I ran PBE calculations in VASP for 9 gold-doped crystals. The table gives the resulting maximum atomic spin moment and gap between filled and empty levels for each of them.

| crystal | crystal structure | defect | max. spin moment of an atom (μB) | gap between filled and empty levels (eV) |
|---|---|---|---|---|
| MgZnH4O4 | – | Au-doped, sheet, cell of 40 atoms | 0.499 | 0.68 |
| Zn2SiO4 | I-42d | Au-doped, cell of 28 atoms | 0.453 | 0.38 |
| ZnBeO2 | I-42d | Au-doped, cell of 32 atoms | 0.330 | 0.24 |
| ZnCO3 | R-3c | Au-doped, cell of 30 atoms | 0.521 | 0.45 |
| LiMg6GaO8 | P4/mmm | Au-doped, cell of 32 atoms | 0.482 | 0.00 |
| MgZn3O4 | P3m1 | Au-doped, cell of 32 atoms | 0.360 | 0.00 |
| AlCuO2 | R-3m | Au-doped, cell of 28 atoms | 0.739 | 0.41 |
| MgRh2O4 | spinel | Au-doped, cell of 56 atoms | 0.082 | 0.00 |
| Mg2SnS4 | Pnma | Au-doped, cell of 28 atoms | 0.288 | 0.12 |

- As a rule, where the maximum atomic spin moment is larger, the gap between filled and empty levels is larger too.
- There are exceptions, such as Au-doped LiMg6GaO8 and Au-doped ZnBeO2: Au-doped LiMg6GaO8 has the larger maximum atomic spin moment (0.482 μB against 0.330 μB), yet its gap between filled and empty levels is smaller (0.00 eV against 0.24 eV).
- Another pair that breaks the pattern is Au-doped MgZn3O4 and Au-doped Mg2SnS4. Of the two, Au-doped MgZn3O4 has the larger maximum atomic spin moment (0.360 μB against 0.288 μB), but its gap between filled and empty levels of 0.00 eV is smaller than the 0.12 eV found for Au-doped Mg2SnS4.